This table gives 11 point defects in crystals that contain indium with their outward shift of the neighbours and maximum shift of a host atom, calculated in VASP with r2SCAN+D3(BJ).

<table>
<tr><th>crystal</th><th>crystal structure</th><th>defect</th><th>mean outward shift of neighbours (Å)</th><th>max. shift of a host atom (Å)</th></tr>
<tr><td>ZnIn2S4</td><td>R3m</td><td>S vacancy (next to 3 In and 1 Zn), cell of 27 atoms</td><td>-0.05</td><td>1.461</td></tr>
<tr><td>Ga2In2Se3S</td><td>P3m1</td><td>In vacancy (next to 1 In and 3 Se), cell of 31 atoms</td><td>0.17</td><td>1.446</td></tr>
<tr><td>GaInSe2</td><td>R3m</td><td>In-on-Ga antisite, cell of 28 atoms</td><td>0.15</td><td>0.162</td></tr>
<tr><td>In4PN3</td><td>P-43m</td><td>In vacancy, cell of 31 atoms</td><td>0.13</td><td>0.701</td></tr>
<tr><td>InSe</td><td>P6_3/mmc</td><td>In-on-Se antisite, cell of 32 atoms</td><td>-0.07</td><td>0.074</td></tr>
<tr><td>GaInS2</td><td>P6_3mc</td><td>In-on-Ga antisite, cell of 32 atoms</td><td>0.14</td><td>0.202</td></tr>
<tr><td>In4Se3S</td><td>P3m1</td><td>In-on-S antisite, cell of 32 atoms</td><td>0.00</td><td>0.111</td></tr>
<tr><td>Zn3In2S6</td><td>P3m1</td><td>In vacancy (6-fold site), cell of 32 atoms</td><td>-0.06</td><td>0.163</td></tr>
<tr><td>GaIn2S4</td><td>P3m1</td><td>In vacancy (4-fold site), cell of 27 atoms</td><td>-0.26</td><td>0.452</td></tr>
<tr><td>Ga7InTe3Se5</td><td>P3m1</td><td>Te vacancy (site 3 of 3), cell of 47 atoms</td><td>-0.43</td><td>0.452</td></tr>
<tr><td>In2TeSe</td><td>Pmn2_1</td><td>In vacancy (site 1 of 4), cell of 31 atoms</td><td>-0.35</td><td>1.648</td></tr>
</table>

Maximum shift of a host atom and outward shift of the neighbours are not clearly related here. Maximum shift of a host atom spans from 0.074 Å for the In-on-Se antisite in InSe to 1.648 Å for the In vacancy in In2TeSe.